# Comparison of tin vacancies in crystals that contain tin by outward shift of the neighbours and maximum shift of a host atom

The table lists outward shift of the neighbours and maximum shift of a host atom for 13 tin vacancies in crystals that contain tin, calculated with PET-OMAD-S in UPET.

```
crystal	crystal structure	defect	mean outward shift of neighbours (Å)	max. shift of a host atom (Å)
MgSnN2	P-6m2	Sn vacancy, cell of 31 atoms	0.1	0.15
Ge2Sn	P3m1	Sn vacancy (site 2 of 2), cell of 23 atoms	-0.7	2.28
Si5Sn	P2_1/m	Sn vacancy, cell of 23 atoms	-0.6	0.68
SiGe4Sn	C2	Sn vacancy, cell of 23 atoms	-0.2	0.62
Mg2Sn	antifluorite	Sn vacancy, cell of 23 atoms	-0.1	0.12
Sn3TeSe2	Immm	Sn vacancy (site 2 of 2), cell of 29 atoms	0.0	0.18
GaSnTe2	P4/mmm	Sn vacancy, cell of 31 atoms	0.0	0.06
Sn	diamond	Sn vacancy, cell of 31 atoms	-0.7	0.65
Ge7Sn	I-42m	Sn vacancy, cell of 31 atoms	-0.5	0.51
NiCuPd4Sn2	Pmmm	Sn vacancy, cell of 31 atoms	0.0	0.14
Sn4As3	R-3m	Sn vacancy (3-fold site), cell of 27 atoms	0.0	0.33
Mg3Sn	P6_3/mmc	Sn vacancy, cell of 23 atoms	0.0	0.05
ZrSnSe2S2	P-4	Sn vacancy (next to 4 Se), cell of 23 atoms	-0.9	1.19
```

The largest maximum shift of a host atom belongs to the Sn vacancy in Ge2Sn (2.28 Å), the smallest to the Sn vacancy in Mg3Sn (0.05 Å). Crystals with a larger outward shift of the neighbours tend to have a smaller maximum shift of a host atom. Not every pair follows the rule. The outward shift of the neighbours of the Sn vacancy in MgSnN2 is larger than that of the Sn vacancy in GaSnTe2, 0.1 Å against 0.0 Å, yet its maximum shift of a host atom, 0.15 Å, is larger than that of the Sn vacancy in GaSnTe2, 0.06 Å. A further exception involves the Sn vacancy in Sn3TeSe2 and the Sn vacancy in Mg2Sn. Of the two, the Sn vacancy in Sn3TeSe2 has the larger outward shift of the neighbours (0.0 Å versus -0.1 Å) and yet the larger maximum shift of a host atom (0.18 Å versus 0.12 Å). Crystals that contain germanium (3 in the table) average 1.14 Å in maximum shift of a host atom, against 0.35 Å for the others.